For 9 lithium vacancies, the outward shift of the neighbours, defect formation energy and maximum gap near the Fermi level were calculated with PBE using VASP, and the results are gathered in the following table.

```
crystal    crystal structure                                       defect  mean outward shift of neighbours (Å)  defect formation energy (eV)  max. gap near the Fermi level (eV)
Li2HfF6                P-31m                 Li vacancy, cell of 26 atoms                                 0.119                           7.3                                 7.5
LiTaO3                   R-3                 Li vacancy, cell of 39 atoms                                 0.090                           5.4                                 4.4
LiNbO3                   R3c                 Li vacancy, cell of 39 atoms                                 0.114                           5.0                                 3.3
LiIO3                   P6_3                 Li vacancy, cell of 29 atoms                                 0.149                           4.9                                 3.4
Li2HfWO6                  R3   Li vacancy (3-fold site), cell of 39 atoms                                 0.177                           4.8                                 2.8
Li6BrClO2             P4/mmm  Li vacancy (10-fold site), cell of 29 atoms                                 0.119                           3.6                                 4.6
Li2HgI4                P-42m                 Li vacancy, cell of 27 atoms                                -0.179                           3.3                                 1.5
KLiHfN2                P-4m2                 Li vacancy, cell of 29 atoms                                 0.105                           2.7                                 1.7
Li2ZrN2                P-3m1                 Li vacancy, cell of 44 atoms                                -0.080                           2.2                                 1.8
```

There is a general tendency for the maximum gap near the Fermi level to increase along with the defect formation energy: a higher defect formation energy usually goes together with a larger maximum gap near the Fermi level. The Li vacancy in LiNbO3 runs against this tendency: its defect formation energy of 5.0 eV is higher than that of the Li vacancy in Li6BrClO2 (3.6 eV), yet its maximum gap near the Fermi level, 3.3 eV, is smaller than the 4.6 eV found for the Li vacancy in Li6BrClO2. The comparison of the Li vacancy in Li2HgI4 with the Li vacancy in Li2ZrN2 gives a further exception. Here the higher defect formation energy belongs to the Li vacancy in Li2HgI4 (3.3 eV, against 2.2 eV for the Li vacancy in Li2ZrN2), while the maximum gap near the Fermi level of the Li vacancy in Li2HgI4, at 1.5 eV, is smaller than the 1.8 eV found for the Li vacancy in Li2ZrN2. Of all the crystals listed, the Li vacancy in Li2HfF6 shows the largest maximum gap near the Fermi level (7.5 eV), while the smallest maximum gap near the Fermi level belongs to the Li vacancy in Li2HgI4 (1.5 eV). Here the defects carry no charge, and their energies are defined with respect to atoms exchanged with the pure elements.